Calculated transverse speed of sound, minimum optical phonon frequency and mean nearest-neighbour distance of crystals of space group C2/m

For 10 crystals of space group C2/m, the table gives transverse speed of sound, minimum optical phonon frequency and mean nearest-neighbour distance as calculated with PET-OMAD-S in UPET.

```
crystal     transverse speed of sound (km/s)  min. optical phonon at Γ (cm⁻¹)  mean nearest-neighbour distance (Å)
NbReSi4                                  4.2                           144.52                               2.6164
Mo6C5                                    4.1                           115.51                               2.1277
Al3Cu4                                   2.8                            99.67                               2.5329
Lu2Si2O7                                 3.1                            95.76                               1.7366
Mg2HgC3N6                                2.6                            76.78                               1.4909
Hf3NbN4                                  3.5                            73.90                               2.2109
NaTlSb2Te4                               1.6                            45.32                               3.0922
Zr4ZnPt                                  2.0                            27.29                               2.8731
Pb10SeS9                                 1.8                            23.51                               2.9424
ZrPtSn2Se8                               1.7                           -76.92                               2.5901
```

- Crystals with a higher transverse speed of sound mostly have a higher minimum optical phonon frequency as well.
- Compare Hf3NbN4 with Al3Cu4: transverse speed of sound 3.5 km/s against 2.8 km/s, minimum optical phonon frequency 73.90 cm⁻¹ against 99.67 cm⁻¹. The transverse speed of sound of Hf3NbN4 is higher, and still its minimum optical phonon frequency is lower.
- The transverse speed of sound ranges from 1.6 km/s for NaTlSb2Te4 to 4.2 km/s for NbReSi4.

Negative entries in the table denote imaginary frequencies. Where one appears, the structure is not stable in this form.